Listed are 7 crystals that contain fluorine and their band gap on the k-point mesh and net spin moment per atom. The calculations used r2SCAN and were carried out in VASP 6.6.1. The structures were relaxed with a different method, PBE+U, before these calculations. Zero stands for any gap under 0.1 eV.

```
crystal	gap on the k-point mesh (eV)	net moment per atom (μB)
Li3VF6 (P2_1/c)	1.1	0.200
CaCoF4 (C2/c)	2.2	0.000
VTl2CoF7 (Imma)	1.0	0.455
RbK2FeF5 (P4/mbm)	2.2	0.445
K2MnHgF6 (I4/mmm)	0.5	0.000
CsNa2Ni2F7 (I4/mmm)	3.2	0.000
KZrFeF7 (Cmcm)	1.2	0.400
```

Knowing the band gap on the k-point mesh of a crystal here says little about its net spin moment per atom.